# Crystals that contain arsenic: elastic constant C44 and elastic constant C13

Calculated values of the elastic constant C44 and elastic constant C13 follow for 7 crystals that contain arsenic. The method is r2SCAN+D3(BJ)-ATM, and the program is the unnamed code.

```
crystal           C44 (GPa)  C13 (GPa)
AlGa2As2P (P3m1)         44      37.76
GaAlAs2 (P-4m2)          60      55.00
Al3Sb2As (P3m1)          28      29.74
Al3AsP2 (P3m1)           44      44.41
Ga2SbAs (P3m1)           35      29.54
Al2SbAs (P3m1)           33      33.57
AlAs (wurtzite)          36      36.41
```

In most cases, a crystal whose elastic constant C13 is higher also has a higher elastic constant C44. Al3Sb2As and Ga2SbAs run against this tendency. Al3Sb2As has the higher elastic constant C13, 29.74 GPa against 29.54 GPa, but its elastic constant C44, 28 GPa, is lower than the 35 GPa of Ga2SbAs. Mean elastic constant C13: 30.95 GPa for the 3 crystals that contain antimony, 43.39 GPa for the rest. The highest elastic constant C13 belongs to GaAlAs2 (55.00 GPa), the lowest elastic constant C13 to Ga2SbAs (29.54 GPa).